Each row holds one of 7 point defects in crystals that contain antimony. The columns give the density of states near the Fermi level, outward shift of the neighbours and maximum shift of a host atom, calculated with PBEsol in VASP.

```
crystal,crystal structure,defect,DOS within 0.4 eV of the Fermi level (states/eV per atom),mean outward shift of neighbours (Å),max. shift of a host atom (Å)
AlBSb2,R3m,"B-on-Al antisite, cell of 28 atoms",0.075,-0.27,0.3
Al2Ga2Sb3P,R3m,"P-on-Ga antisite (next to 3 P and 1 Sb), cell of 32 atoms",0.085,0.00,0.2
GaIn2SbAs2,P3m1,"Sb vacancy, cell of 23 atoms",0.178,-0.29,0.5
Cu8Sb3As,P4mm,"Cu vacancy (site 3 of 6), cell of 23 atoms",0.326,-0.04,0.1
CaSb2,Cmcm,"Ca vacancy, cell of 29 atoms",0.370,-0.09,0.2
GeSb2Te2Se2,R-3m,"Ge-on-Se antisite, cell of 28 atoms",0.384,-0.07,0.1
Sb2Te3,Immm,"Te vacancy (site 1 of 4), cell of 29 atoms",0.526,-0.72,1.6
```

Among these crystals, the outward shift of the neighbours is largest for the P-on-Ga antisite in Al2Ga2Sb3P (0.00 Å). It is smallest for the Te vacancy in Sb2Te3 (-0.72 Å). A larger maximum shift of a host atom tends to go with a smaller outward shift of the neighbours. The rule does not hold for every pair. The P-on-Ga antisite in Al2Ga2Sb3P and the Ge-on-Se antisite in GeSb2Te2Se2 form an exception. The maximum shift of a host atom of the P-on-Ga antisite in Al2Ga2Sb3P is 0.2 Å, against 0.1 Å for the Ge-on-Se antisite in GeSb2Te2Se2. The outward shift of the neighbours of the P-on-Ga antisite in Al2Ga2Sb3P is 0.00 Å, which is larger than the -0.07 Å of the Ge-on-Se antisite in GeSb2Te2Se2.